# Calculated densities of states near the Fermi level for crystals that contain aluminium

This entry gives densities of states near the Fermi level for 7 crystals that contain aluminium. The values come from SCAN calculations in VASP. The crystal structures come from an earlier relaxation with r2SCAN. Mean atomic mass does not depend on the calculations. The formula fixes it.

| crystal | structure | mean atomic mass (u) | DOS within 0.2 eV of the Fermi level (states/eV per atom) |
|---|---|---|---|
| Hf2AlInO6 | P4/mmm | 59.48 | 0.04 |
| Al2InBSb4 | P3m1 | 83.33 | 0.07 |
| Al2NiCu4Ag | Pm | 59.34 | 0.34 |
| TiTaAl3Co3 | R-3m | 60.82 | 0.41 |
| Ba3Al2Si2 | Immm | 74.59 | 0.41 |
| TiAl | P2/m | 37.42 | 0.65 |
| Ta3Al | P6_3/mmc | 142.46 | 1.24 |

The highest density of states near the Fermi level is that of Ta3Al, at 1.24 states/eV per atom. The lowest density of states near the Fermi level is that of Hf2AlInO6, at 0.04 states/eV per atom. In this table, density of states near the Fermi level and mean atomic mass show no clear relation.